For 13 crystals of space group C2/m that contain nitrogen we have calculated the mean nearest-neighbour distance and density with GFN1-xTB, using tblite, and the results are collected in the following table. The mean atomic mass listed in the table follows from the formula of each crystal and does not depend on the calculations.

| crystal | mean nearest-neighbour distance (Å) | density (g/cm³) | mean atomic mass (u) |
|---|---|---|---|
| Ti2CN | 2.10 | 5.309 | 30.4 |
| Ti7C2N5 | 2.09 | 5.408 | 30.7 |
| Ti5C2N3 | 2.08 | 5.355 | 30.5 |
| Ti5CN4 | 2.08 | 5.474 | 30.7 |
| HfTi5N6 | 2.06 | 7.492 | 41.8 |
| ZrTi7N8 | 2.05 | 6.071 | 33.6 |
| ZrTi6N7 | 2.04 | 6.110 | 34.0 |
| ZrTi4N5 | 2.03 | 6.279 | 35.3 |
| Ti4MoN5 | 2.02 | 6.368 | 35.7 |
| V3CN2 | 2.02 | 6.329 | 32.1 |
| Ti2VCN2 | 2.01 | 5.937 | 31.1 |
| Ti2V2CN | 1.94 | 5.587 | 37.3 |
| B3AsN2 | 1.57 | 3.924 | 22.6 |

In the table, HfTi5N6 has the highest density and B3AsN2 the lowest, with values of 7.492 g/cm³ and 3.924 g/cm³ respectively. In most cases, a crystal with a higher density also has a higher mean atomic mass, though this should be read as a tendency rather than a strict rule.

Looking closely, V3CN2 and Ti2V2CN do not fit the pattern. The density is 6.329 g/cm³ for V3CN2 and 5.587 g/cm³ for Ti2V2CN, while the mean atomic mass is 32.1 u for V3CN2 and 37.3 u for Ti2V2CN, so the mean atomic mass of V3CN2 is lower. Although the atoms of Ti2V2CN are heavier, it is the less dense of the two, because they take up more room: 11.08 Å³ per atom against 8.43 Å³ for V3CN2. Since density is the mean atomic mass divided by the volume per atom, this larger volume accounts for the result.